Table entries give the bulk modulus and shear modulus for 7 crystals that contain fluorine. These values come from PET-MAD-S 1.6+D3(BJ) calculations carried out in UPET.

```
crystal,structure,bulk modulus (GPa),shear modulus (GPa)
I3ClF12,Cm,20.48,8
MoSiN2F4,Amm2,24.90,11
CuAgF4,P2_1/c,32.55,15
Rb2KF3,C2/c,34.30,16
Ba3SrF8,Pm-3m,64.68,30
NaLi2F3,Immm,66.55,41
SrCa2F6,Immm,83.01,36
```

The bulk modulus and the shear modulus tend to increase together. The tendency does not hold for SrCa2F6 and NaLi2F3. Of the two, SrCa2F6 has the higher bulk modulus, at 83.01 GPa compared with 66.55 GPa. Its shear modulus, however, is lower: 36 GPa compared with 41 GPa. The shear modulus ranges from 8 GPa for I3ClF12 to 41 GPa for NaLi2F3.